Below are 10 crystals of space group P4mm. Their densities of states near the Fermi level were calculated with WC. The program was FLEUR MaX-R8.1. The structures used here come from an earlier relaxation with PBE. The mean atomic mass is not a result of the calculations. It follows from the formula.

| crystal | DOS within 0.2 eV of the Fermi level (states/eV per atom) | mean atomic mass (u) |
|---|---|---|
| La2Pd3IrPb4 | 0.69 | 162 |
| Cd3CoAgAu3 | 0.56 | 137 |
| La2Pd3IrGe4 | 0.59 | 108 |
| La2Pd3IrSi4 | 0.56 | 90 |
| Gd2AlCo2As | 0.88 | 89 |
| La2AlCo2As | 0.66 | 83 |
| BaHfFe2Si2 | 0.78 | 81 |
| TiCoCuRu | 1.11 | 68 |
| CoRuSiGe | 0.72 | 65 |
| Sc2V2SiGe | 0.94 | 49 |

As a rule, a higher density of states near the Fermi level goes with a lower mean atomic mass in this table. An exception is La2Pd3IrPb4. Its density of states near the Fermi level of 0.69 states/eV per atom is higher than the 0.56 states/eV per atom of La2Pd3IrSi4. Its mean atomic mass of 162 u is higher than the 90 u of La2Pd3IrSi4. Gd2AlCo2As and CoRuSiGe are another exception. Gd2AlCo2As has the higher density of states near the Fermi level, with 0.88 states/eV per atom against 0.72 states/eV per atom. Yet its mean atomic mass of 89 u is higher than that of CoRuSiGe, which is 65 u.